**Calculated densities of states near the Fermi level of crystals of space group I4/mmm**

Calculations with PBE in SIESTA have given us the densities of states near the Fermi level of 12 crystals of space group I4/mmm, which are set out in the table below. The structures used here were relaxed beforehand with PBEsol. We list the mean atomic mass only for reference, since it follows from the chemical formula and not from the calculations.

<table>
<tr><th>crystal</th><th>DOS within 0.2 eV of the Fermi level (states/eV per atom)</th><th>mean atomic mass (u)</th></tr>
<tr><td>LaNi2Ge2</td><td>0.784</td><td>80</td></tr>
<tr><td>HfTi2N3</td><td>0.361</td><td>53</td></tr>
<tr><td>Zr2HfCN2</td><td>0.251</td><td>67</td></tr>
<tr><td>SrNi2Ge2</td><td>0.631</td><td>70</td></tr>
<tr><td>NdRh2Si2</td><td>0.471</td><td>81</td></tr>
<tr><td>CaNi2Ge2</td><td>0.617</td><td>61</td></tr>
<tr><td>BaCo2As2</td><td>0.964</td><td>81</td></tr>
<tr><td>CoNi2Ge6</td><td>0.343</td><td>68</td></tr>
<tr><td>CsZr2As2</td><td>0.545</td><td>93</td></tr>
<tr><td>CuAuSn</td><td>0.296</td><td>126</td></tr>
<tr><td>BaNi2Ge2</td><td>0.617</td><td>80</td></tr>
<tr><td>AgMo4</td><td>0.910</td><td>98</td></tr>
</table>

No consistent trend links the mean atomic mass to the density of states near the Fermi level across these crystals. Among these crystals, BaCo2As2 has the highest density of states near the Fermi level, at 0.964 states/eV per atom, while Zr2HfCN2 has the lowest, at 0.251 states/eV per atom. The values CaNi2Ge2 0.617 states/eV per atom, SrNi2Ge2 0.631 states/eV per atom, BaNi2Ge2 0.617 states/eV per atom, where one element is replaced by the next one down its group, show no steady trend in the density of states near the Fermi level.